**Bulk modulus, estimated Vickers hardness, longitudinal speed of sound and mean nearest-neighbour distance for a set of crystals of space group Cmcm**

Here we give the bulk modulus, estimated Vickers hardness, longitudinal speed of sound and mean nearest-neighbour distance of 6 crystals of space group Cmcm. The values come from PBEsol calculations in VASP.

| crystal | bulk modulus (GPa) | estimated Vickers hardness (GPa) | longitudinal speed of sound (km/s) | mean nearest-neighbour distance (Å) |
|---|---|---|---|---|
| Si3C | 121.1 | 8 | 8.487 | 1.9204 |
| Si | 81.6 | 7 | 8.152 | 2.3398 |
| Si3Ge | 87.4 | 9 | 7.267 | 2.3600 |
| Si3Sn | 75.7 | 7 | 6.178 | 2.3990 |
| Ge | 59.1 | 6 | 4.722 | 2.4543 |
| Sn | 36.2 | 3 | 3.379 | 2.8159 |

Crystals with a larger mean nearest-neighbour distance mostly have a lower bulk modulus. There are exceptions. Si and Si3Ge are a counterexample. With 2.3600 Å against 2.3398 Å, Si3Ge has the larger mean nearest-neighbour distance. But its bulk modulus is higher: 87.4 GPa, against 81.6 GPa for Si.